# Calculated outward shift of the neighbours and maximum shift of a host atom for silicon vacancies

Here we look at 6 silicon vacancies. For each one, the table gives the outward shift of the neighbours and maximum shift of a host atom as calculated with MACE-MPA-0+D3(BJ) using MACE.

| crystal | crystal structure | defect | mean outward shift of neighbours (Å) | max. shift of a host atom (Å) |
|---|---|---|---|---|
| Si3GeO8 | Immm | Si vacancy (site 1 of 2), cell of 47 atoms | 0.1 | 0.19 |
| Si2N2O | Cmc2_1 | Si vacancy, cell of 29 atoms | 0.1 | 0.26 |
| Si5SnC6 | P3m1 | Si vacancy (site 1 of 5), cell of 47 atoms | 0.1 | 0.13 |
| SnSiO4 | Cmmm | Si vacancy, +0.8% biaxial strain in the (001) plane, cell of 23 atoms | 0.2 | 0.32 |
| TiSiO4 | Cmmm | Si vacancy, cell of 23 atoms | 0.2 | 0.42 |
| Si4SnC5 | P3m1 | Si vacancy (site 2 of 4), cell of 29 atoms | 0.3 | 0.30 |

Next, compare outward shift of the neighbours and maximum shift of a host atom. In this table, a larger outward shift of the neighbours usually goes along with a larger maximum shift of a host atom. Not every pair follows it. Compare the Si vacancy in Si4SnC5 and the Si vacancy in TiSiO4: the outward shift of the neighbours of the Si vacancy in Si4SnC5 is 0.3 Å, that of the Si vacancy in TiSiO4 is 0.2 Å, but for the maximum shift of a host atom we find 0.30 Å for the Si vacancy in Si4SnC5 and 0.42 Å for the Si vacancy in TiSiO4, so the maximum shift of a host atom of the Si vacancy in Si4SnC5 is smaller. A quick scan shows that the maximum shift of a host atom ranges from 0.13 Å for the Si vacancy in Si5SnC6 up to 0.42 Å for the Si vacancy in TiSiO4.